### Computed density and volume per atom of crystals of space group P-4m2

For 12 crystals of space group P-4m2, the table gives the density and volume per atom that UPET 0.3.1 yields at the PET-OMAD-S+D3(BJ) level. We derive the mean atomic mass from the formula, not from the calculations.

\begin{tabular}{lrrr}
\hline
crystal & mean atomic mass (u) & density (g/cm³) & volume per atom (Å³) \\
\hline
AlBN2 & 16.45 & 3.4 & 7.9 \\
ZnCdTe2 & 108.25 & 6.0 & 29.9 \\
In2SbAs & 106.58 & 5.8 & 30.3 \\
MgCdTe2 & 97.98 & 5.0 & 32.5 \\
SnSO & 55.59 & 5.2 & 17.7 \\
KMgScN2 & 27.27 & 2.5 & 18.1 \\
CdZnS2 & 60.48 & 4.7 & 21.2 \\
Al5GaAs6 & 54.51 & 4.1 & 22.2 \\
Zn2TeS & 72.60 & 5.3 & 22.6 \\
Hg6SeS5 & 120.23 & 8.0 & 25.1 \\
Ga2SbP & 73.05 & 5.2 & 23.2 \\
Al5GaSb6 & 77.93 & 4.6 & 28.1 \\
\hline
\end{tabular}

A larger volume per atom tends to go with a higher mean atomic mass in this set. An exception is MgCdTe2, whose volume per atom of 32.5 Å³ is larger than that of Hg6SeS5 (25.1 Å³), while its mean atomic mass, 97.98 u, is lower than that of Hg6SeS5, 120.23 u.